### Calculated formation energy and elastic constant C33 of crystals that contain mercury

Using r2SCAN as implemented in the unnamed code, the formation energy and elastic constant C33 were calculated for 11 crystals that contain mercury. The results are shown below. The mean atomic mass in the table is simply derived from the formula of each crystal.

```
crystal     structure  formation energy (eV/atom)  mean atomic mass (u)  C33 (GPa)
Zn2CdHgS4        P3m1                     −0.7236                    72      128.0
Cd5HgSe3S3       P3m1                     −0.6960                    91       87.4
BaHgO2           R-3m                     −1.7780                    92      140.5
BeCdHgSe3        P3m1                     −0.5383                    93      121.4
Cu2HgSiTe4      I-42m                     −0.1504                   108       71.5
MgZnHgTe3        P3m1                     −0.5840                   112       71.9
CdHgTeSe         P3m1                     −0.4066                   130       71.0
HgZnTe2           R3m                     −0.3595                   130       81.2
Hg3TeS2          P3m1                     −0.1797                   132       81.5
CdHg2Te2Se       P3m1                     −0.3534                   141       69.3
HgCdTe2           R3m                     −0.3794                   142       66.3
```

Here the mean atomic mass and the elastic constant C33 tend to move in opposite directions. Not every pair follows this. Although Hg3TeS2 has a higher mean atomic mass than Cu2HgSiTe4 (132 u against 108 u), its elastic constant C33 is higher (81.5 GPa against 71.5 GPa).